## Results for crystals that contain germanium: mean nearest-neighbour distance and density

Using ABINIT at the AM05 level, we obtain the mean nearest-neighbour distance and density of 6 crystals that contain germanium, listed in the table. The column for the mean atomic mass follows from each formula and needs no calculation.

```
crystal,mean nearest-neighbour distance (Å),density (g/cm³),mean atomic mass (u)
SiGe (zinc blende),2.40,3.928,50.4
GeC (zinc blende),1.98,5.920,42.3
TaIrGe (half-Heusler),2.58,14.015,148.6
GeS (rock salt),2.67,4.573,52.3
Ge2SiN4 (spinel),1.85,5.806,32.8
GeSn2Te2Se (P-3m1),2.98,6.420,107.4
```

The mean nearest-neighbour distance is largest for GeSn2Te2Se, at 2.98 Å, and smallest for Ge2SiN4, at 1.85 Å. In most cases a larger mean nearest-neighbour distance comes with a higher mean atomic mass. GeS departs from this tendency. Its mean nearest-neighbour distance is larger than that of TaIrGe (2.67 Å against 2.58 Å), but its mean atomic mass is lower (52.3 u against 148.6 u).